### Work function, surface energy and density of states near the Fermi level computed for films that contain calcium

SIESTA was used to calculate work function, surface energy and density of states near the Fermi level at the PBEsol level for 13 films that contain calcium, and the table reports the values obtained.

```
crystal         crystal structure   film  work function (eV)  surface energy (J/m²)  DOS within 0.2 eV of the Fermi level (states/eV per atom)
CaCoAgAs2(100)              I-4m2  4.1 Å               4.518                   0.79                                                      0.618
CaCo2As2(101)              I4/mmm  7.4 Å               4.412                   1.31                                                      0.617
CaGe2(10-10)               P6_3mc  3.5 Å               4.027                   0.93                                                      0.823
CaCo2P2(100)               I4/mmm  7.6 Å               3.970                   1.72                                                      0.530
CaCo2Si2(100)              I4/mmm  7.7 Å               3.831                   2.14                                                      0.612
CaCoNiAs2(100)              I-4m2  6.0 Å               3.791                   1.33                                                      0.675
CaNi2Si2(100)              I4/mmm  3.9 Å               3.725                   1.68                                                      0.766
CaIn(100)                  I4/mmm  3.6 Å               3.694                   1.07                                                      1.172
CaCoNiP2(100)               I-4m2  3.8 Å               3.534                   1.60                                                      0.708
CaSi2(11-20)                 R-3m  3.8 Å               3.389                   1.00                                                      0.461
Ca2MgZnPd(100)               Imm2  8.7 Å               2.514                   1.02                                                      0.618
Ca2Cu(010)                   Pnma  8.3 Å               2.023                   0.90                                                      0.765
Ca2N(11-20)                  R-3m  5.3 Å               1.318                   1.14                                                      0.593
```

The highest density of states near the Fermi level in the table belongs to CaIn(100) (1.172 states/eV per atom), the lowest to CaSi2(11-20) (0.461 states/eV per atom). No clear relation between surface energy and density of states near the Fermi level is seen in this table.